# Calculated density of states near the Fermi level and Fermi velocity of crystals of two elements

FLEUR calculations with LDA (VWN) gave the density of states near the Fermi level and Fermi velocity of the 9 crystals of two elements in the table. All crystal structures had been relaxed with PBE+D3(BJ) before these calculations. The mean atomic mass is not a calculated result but follows from the formula.

| crystal | DOS within 0.2 eV of the Fermi level (states/eV per atom) | mean Fermi velocity (×10⁵ m/s) | mean atomic mass (u) |
|---|---|---|---|
| FeS (P4/nmm) | 0.53 | 3.060 | 43.95 |
| PdS2 (CdI2 type) | 0.34 | 4.329 | 56.85 |
| TiSe2 (CdI2 type) | 0.33 | 4.253 | 68.60 |
| CoSe (P4/nmm) | 1.16 | 2.281 | 68.95 |
| WS3 (ReO3 type) | 0.64 | 5.414 | 70.00 |
| GaSe (P6_3/mmc) | 0.39 | 6.869 | 74.35 |
| PdTe2 (CdI2 type) | 0.48 | 6.773 | 120.54 |
| PtTe2 (CdI2 type) | 0.42 | 5.934 | 150.09 |
| BiI (rock salt) | 0.84 | 10.322 | 167.94 |

On the whole, the Fermi velocity is higher for crystals whose mean atomic mass is higher. The tendency fails for CoSe compared with PdS2. Its mean atomic mass is higher (68.95 u against 56.85 u), but its Fermi velocity is lower (2.281 ×10⁵ m/s against 4.329 ×10⁵ m/s).